## Electron affinity, ionisation energy and band gap of films that contain tellurium

The table lists electron affinity, ionisation energy and band gap for 16 films that contain tellurium. All values were calculated with PW91 in GPAW. The structures were relaxed beforehand with PBE.

| crystal | crystal structure | film | electron affinity (eV) | ionisation energy (eV) | band gap (eV) |
|---|---|---|---|---|---|
| Sc2GeTe2Se2(010) | Imm2 | 8.7 Å | 4.2 | 4.9 | 0.68 |
| Ge2SnTe2Se(11-20) | P3m1 | 6.3 Å | 4.3 | 4.9 | 0.63 |
| Mg2TeS(010) | Cm | 4.3 Å | 3.0 | 6.2 | 3.16 |
| MgZnTe2(11-20) | P3m1 | 13.4 Å | 3.7 | 5.6 | 1.90 |
| CdTe(10-10) | wurtzite | 16.1 Å | 4.3 | 5.4 | 1.09 |
| GeSn2Te2Se(010) | P2_1/m | 4.3 Å | 3.7 | 4.6 | 0.92 |
| Pb3TeSe2(100) | Immm | 4.5 Å | 3.3 | 4.5 | 1.20 |
| PbTe(110) | rock salt | 18.6 Å | 4.0 | 4.8 | 0.79 |
| ZnTe(10-10) | wurtzite | 15.1 Å | 3.8 | 5.3 | 1.43 |
| Zn2TeSe(11-20) | R3m | 4.2 Å | 3.3 | 5.7 | 2.34 |
| SnPbTeS(11-20) | R3m | 8.8 Å | 3.7 | 4.6 | 0.95 |
| Sb4Te3S3(010) | C2/m | 8.2 Å | 3.7 | 4.9 | 1.25 |
| MgTe(10-10) | wurtzite | 12.0 Å | 3.4 | 5.9 | 2.42 |
| Ge2SnTe2S(010) | Cm | 8.4 Å | 4.0 | 4.8 | 0.80 |
| ZnCd2Te3(11-20) | P3m1 | 9.2 Å | 3.9 | 5.4 | 1.44 |
| ZnCd3Te2Se2(010) | Cm | 8.9 Å | 4.1 | 5.5 | 1.44 |

Of the crystals, 3 contain magnesium. Their mean electron affinity is 3.4 eV, against 3.9 eV for the others. Crystals with a larger electron affinity tend to have a smaller band gap. ZnCd3Te2Se2(010) and GeSn2Te2Se(010) go against this. ZnCd3Te2Se2(010) has the larger electron affinity (4.1 eV against 3.7 eV) but the larger band gap (1.44 eV against 0.92 eV).